### Table of net spin moment per atom and formation energy for crystals of space group R3m that contain fluorine

Calculations with PBE+U, performed in VASP 6.6.1, yield the net spin moment per atom and formation energy of the 9 crystals of space group R3m that contain fluorine listed below.

```
crystal    net moment per atom (μB)  formation energy (eV/atom)
LiCo2OF3                      0.000                       -2.25
MgMn5O7F                      0.857                       -2.27
Li3Ni3OF7                     0.429                       -2.52
Cs2CoNiF6                     0.000                       -2.63
Rb2FeNiF6                     0.200                       -2.71
Rb2ZnFeF6                     0.400                       -2.78
K2MnNiF6                      0.200                       -2.83
Cs2KMn3F9                     0.333                       -2.98
Li3VF7                        0.091                       -3.13
```

A similar formation energy does not imply a similar net spin moment per atom. For LiCo2OF3 and MgMn5O7F the formation energy is -2.25 eV/atom and -2.27 eV/atom, while the net spin moment per atom is 0.000 μB and 0.857 μB. Within this table, the formation energy and the net spin moment per atom show no clear relation. Averaged over the 3 crystals that contain manganese, the net spin moment per atom is 0.463 μB, compared with 0.187 μB for the others.